This table holds calculated Fermi velocity and density of states near the Fermi level for 6 crystals of three elements. The calculations used LDA and were run in GPAW 26.7.0. For the structures, I used the result of a relaxation with r2SCAN+D3(BJ) done before these runs. The mean atomic mass column is derived from the formulas, not from the calculations.

```
crystal,structure,mean atomic mass (u),mean Fermi velocity (×10⁵ m/s),DOS within 0.2 eV of the Fermi level (states/eV per atom)
ZnSiN2,P-6m2,30,5.2,0.27
CuSnO2,P4mm,54,3.0,0.48
ReSeS,R3m,99,2.3,1.00
TaTeS,R3m,114,2.1,0.98
ReTeS,R3m,115,3.1,0.77
In2BiAs,P4mm,128,5.4,0.27
```

The Fermi velocity is highest for In2BiAs (5.4 ×10⁵ m/s) and lowest for TaTeS (2.1 ×10⁵ m/s). Where the density of states near the Fermi level is higher, the Fermi velocity is mostly lower. The tendency does not hold for ReSeS and TaTeS. With 1.00 states/eV per atom against 0.98 states/eV per atom, ReSeS has the higher density of states near the Fermi level, but its Fermi velocity, 2.3 ×10⁵ m/s, is higher than that of TaTeS, 2.1 ×10⁵ m/s. For the crystals that contain sulfur, 3 in all, the mean Fermi velocity comes to 2.5 ×10⁵ m/s, against 4.5 ×10⁵ m/s for the remaining ones.